**Antimony-doped crystals: substitution energy, distance to the site's neighbours and change in volume per atom**

The table holds 12 antimony-doped crystals. It lists their substitution energy, distance to the site's neighbours and change in volume per atom. SevenNet was used to compute these with SevenNet-l3i5.

```
crystal    crystal structure                      defect  substitution energy (eV)  mean distance to neighbours (Å)  change in volume (%)
Zr2TiSiO8              I-4m2  Sb-doped, cell of 48 atoms                       6.0                             1.92                  0.86
Cd2GeSnO6                 R3  Sb-doped, cell of 40 atoms                       0.4                             2.02                  2.42
SiGe3O8                  R-3  Sb-doped, cell of 24 atoms                       0.8                             2.04                  3.33
SnGeSiC                 P3m1  Sb-doped, cell of 36 atoms                       0.5                             2.23                  0.37
CdCu2SiS4             Pmn2_1  Sb-doped, cell of 32 atoms                       2.0                             2.49                  3.21
Si5Ge3                   R3m  Sb-doped, cell of 32 atoms                       0.8                             2.60                  1.69
CdZnS2                  P3m1  Sb-doped, cell of 32 atoms                       1.9                             2.66                  2.40
SiGe2Pb                P-4m2  Sb-doped, cell of 32 atoms                       0.3                             2.68                  2.22
Zn3CdSeS3                R3m  Sb-doped, cell of 32 atoms                       1.8                             2.70                  1.08
Mg4Se3S                  R3m  Sb-doped, cell of 32 atoms                       2.4                             2.70                  1.77
Mg2CdSeS2             Cmc2_1  Sb-doped, cell of 36 atoms                       3.3                             2.73                  2.02
Cd3Se2S                P-3m1  Sb-doped, cell of 24 atoms                       1.6                             2.92                  3.65
```

In this table, the substitution energy and the distance to the site's neighbours show no clear relation. The mean substitution energy is 0.6 eV for the 5 crystals that contain germanium. It is 2.7 eV for the others.

Each defect is neutral. Its energy assumes that atoms come from or go to the pure elements.